Films that contain molybdenum: work function and density of states near the Fermi level

The table below lists work function and density of states near the Fermi level for 15 films that contain molybdenum, calculated with LDA in SIESTA. Before these calculations, all structures were relaxed with PBEsol.

```
crystal,crystal structure,film,work function (eV),DOS within 0.2 eV of the Fermi level (states/eV per atom)
TiCoMo(010),Ima2,5.8 Å,3.4,1.5
WMo2(10-10),CdI2 type,3.8 Å,4.1,1.1
Ta2WMo2(010),Fmmm,6.8 Å,4.7,1.0
W3Mo2(010),Fmmm,6.7 Å,4.8,1.0
Ti2Mo2CN(100),I-4m2,6.3 Å,3.9,0.8
WMo(010),Imma,6.7 Å,4.7,0.8
TiMoN(110),Imma,5.9 Å,3.3,0.8
WMo5(100),P2/m,8.1 Å,3.9,0.8
NbMoAs2(11-20),P-6m2,9.5 Å,4.4,0.7
ZrMoN2(11-20),P-6m2,4.4 Å,3.5,0.7
TiMoN2(11-20),P-6m2,7.1 Å,4.0,0.6
HfMoN2(100),Pnnm,10.1 Å,4.0,0.6
VMoN2(11-20),P-6m2,8.5 Å,4.4,0.6
W2MoSi6(100),C2/m,5.9 Å,5.0,0.5
MoSi2(001),I4/mmm,7.8 Å,4.5,0.5
```

There is no clear link between density of states near the Fermi level and work function in this set. Taking the 4 crystals that contain titanium separately, their mean work function comes to 3.6 eV, while the others average 4.4 eV.